**Calculated density, density of states near the Fermi level and mean nearest-neighbour distance of crystals that contain nitrogen**

The table below lists the density, density of states near the Fermi level and mean nearest-neighbour distance of 9 crystals that contain nitrogen, all calculated with PBEsol in Quantum ESPRESSO 7.5.

```
crystal,density (g/cm³),DOS within 0.2 eV of the Fermi level (states/eV per atom),mean nearest-neighbour distance (Å)
Hf4N3 (I4/mmm),13.809,0.426,2.21
Nb2CN (Pmmn),8.163,0.415,2.18
Hf2NbN3 (Immm),12.269,0.312,2.21
NbV2CN2 (Pm),6.447,0.243,1.96
NbVN2 (Imm2),7.456,0.151,2.12
Al4PN3 (R3m),3.032,0.135,1.95
Al2GaAsN4 (I-42m),4.451,0.120,1.95
In4AsN3 (Pmm2),6.672,0.112,2.22
Ga4PN3 (P3m1),5.502,0.060,2.00
```

On the whole, a higher density goes with a higher density of states near the Fermi level in this table. Compared with Al4PN3, In4AsN3 has the higher density (6.672 g/cm³ against 3.032 g/cm³). Even so, its density of states near the Fermi level is lower: 0.112 states/eV per atom against 0.135 states/eV per atom. At one end of the range lies Hf4N3, with a density of states near the Fermi level of 0.426 states/eV per atom. At the other lies Ga4PN3, with 0.060 states/eV per atom.